### Distance to the site's neighbours and substitution energy of sulfur-doped crystals from calculation

The distance to the site's neighbours and substitution energy shown in the table for 6 sulfur-doped crystals are not measured but computed, using PBEsol as implemented in the unnamed code.

\begin{tabular}{lrrrr}
\hline
crystal & crystal structure & defect & mean distance to neighbours (Å) & substitution energy (eV) \\
\hline
Ta2CN & Cmc2\_1 & S-doped, cell of 32 atoms & 2.37 & 1.145 \\
CaCuO2 & P4/mmm & S-doped, cell of 32 atoms & 2.08 & 3.007 \\
Ca3GeO & Pm-3m & S-doped, cell of 40 atoms & 2.53 & 3.748 \\
Ba2CuO3 & Immm & S-doped, cell of 30 atoms & 2.24 & 2.258 \\
W2N3 & – & S-doped, sheet, cell of 35 atoms & 2.41 & -1.656 \\
RuO2 & P4\_2/mnm & S-doped, cell of 24 atoms & 2.13 & 2.404 \\
\hline
\end{tabular}

The two ends of the table in distance to the site's neighbours are S-doped Ca3GeO, with 2.53 Å, and S-doped CaCuO2, with 2.08 Å, the former having the largest distance to the site's neighbours and the latter the smallest distance to the site's neighbours. In this table, the substitution energy and the distance to the site's neighbours show no clear relation to each other.

Each defect here is neutral, and its energy is calculated for atoms exchanged with the pure elements.